Here we have 10 crystals of space group P4mm that contain oxygen. Their band gap and mean nearest-neighbour distance were computed with r2SCAN+rVV10, using VASP 6.6.1. Whether all of these crystals can be made is not something these calculations show. A few of them exist only on paper.

\begin{tabular}{lrr}
\hline
crystal & band gap (eV) & mean nearest-neighbour distance (Å) \\
\hline
LiGaO2 & 0.521 & 1.88 \\
NaTiO3 & 0.000 & 1.95 \\
MgZrO3 & 2.704 & 2.01 \\
PtGeO2 & 0.855 & 2.06 \\
MgZn2Sn3O6 & 0.000 & 2.09 \\
ZnCdGeO3 & 0.000 & 2.09 \\
ZnCdPbO3 & 0.000 & 2.15 \\
SrZrO3 & 3.897 & 2.19 \\
SrPbO2 & 1.633 & 2.37 \\
BaSnBr2O2 & 0.000 & 2.57 \\
\hline
\end{tabular}

Sorting the table by mean nearest-neighbour distance does not bring the band gap into any clear order. Among the crystals that contain zinc, 3 in number, the mean band gap is 0.000 eV. For the other crystals it is 1.373 eV.